The gap between filled and empty levels and maximum atomic spin moment of titanium-doped crystals

We calculate the gap between filled and empty levels and maximum atomic spin moment of 11 titanium-doped crystals with HSE06, using VASP 6.6.1, and collect the values in the table below. The crystal structures come from an earlier relaxation with r2SCAN.

| crystal | crystal structure | defect | gap between filled and empty levels (eV) | max. spin moment of an atom (μB) |
|---|---|---|---|---|
| MnNiF6 | R-3 | Ti-doped, cell of 32 atoms | 3.49 | 2.951 |
| MgO | rock salt | Ti-doped, cell of 54 atoms | 1.73 | 1.614 |
| ZnTe | zinc blende | Ti-doped, cell of 32 atoms | 1.88 | 1.586 |
| ZnS | P6_3mc | Ti-doped, cell of 36 atoms | 1.62 | 1.575 |
| Al3As2P | Imm2 | Ti-doped, cell of 30 atoms | 1.79 | 0.907 |
| Y2O3 | P-3m1 | Ti-doped, cell of 45 atoms | 1.65 | 0.890 |
| GaCuSe2 | I-42d | Ti-doped, cell of 32 atoms | 1.51 | 0.889 |
| YCuO2 | R-3m | Ti-doped, cell of 28 atoms | 2.38 | 0.880 |
| InHgAsSe | R3m | Ti-doped, cell of 28 atoms | 0.31 | 0.879 |
| Nb2Cu3O8 | P-1 | Ti-doped, cell of 26 atoms | 1.52 | 0.745 |
| TaVO5 | Pnma | Ti-doped, cell of 28 atoms | 0.00 | 0.189 |

- Ti-doped MnNiF6 has the largest maximum atomic spin moment in the table, 2.951 μB, and Ti-doped TaVO5 has the smallest, 0.189 μB.
- On the whole, the gap between filled and empty levels rises with the maximum atomic spin moment, with some exceptions.
- Compared with Ti-doped YCuO2, Ti-doped ZnS has a larger maximum atomic spin moment, 1.575 μB against 0.880 μB, but a gap between filled and empty levels that is smaller, 1.62 eV against 2.38 eV.